Calculations with PET-OMat-S, run in UPET 0.3.1, supplied the Poisson's ratio, mean nearest-neighbour distance, formation energy and Debye temperature of the 9 crystals that contain tantalum collected in the table below.

| crystal | Poisson's ratio | mean nearest-neighbour distance (Å) | formation energy (eV/atom) | elastic Debye temperature (K) |
|---|---|---|---|---|
| Ta2Nb3Mo (P-3m1) | 0.438 | 2.8247 | -0.02 | 189 |
| TaAg5 (C2/m) | 0.375 | 2.8524 | 0.20 | 209 |
| Ta3Nb2Ru5 (P2/m) | 0.336 | 2.6686 | -0.31 | 345 |
| TaW2Mo2 (C2/m) | 0.317 | 2.7419 | -0.08 | 351 |
| ScTaFeCo (P4mm) | 0.289 | 2.6402 | -0.25 | 367 |
| TaRu6W (P4/mmm) | 0.289 | 2.7194 | -0.11 | 426 |
| Ta3NbP4 (C2) | 0.265 | 2.5362 | -0.94 | 445 |
| TaB2 (R-3m) | 0.202 | 1.9593 | -0.60 | 639 |
| Ta3VB4 (Pm) | 0.197 | 2.1115 | -0.79 | 617 |

Of all the crystals listed, TaAg5 has the largest mean nearest-neighbour distance, namely 2.8524 Å, and TaB2 the smallest, namely 1.9593 Å. There is a general trend linking the two properties. Crystals whose mean nearest-neighbour distance is larger mostly have a formation energy that is higher too. The trend does not always hold. Ta3NbP4 has a larger mean nearest-neighbour distance than TaB2 (2.5362 Å against 1.9593 Å), yet its formation energy is lower: -0.94 eV/atom compared with -0.60 eV/atom.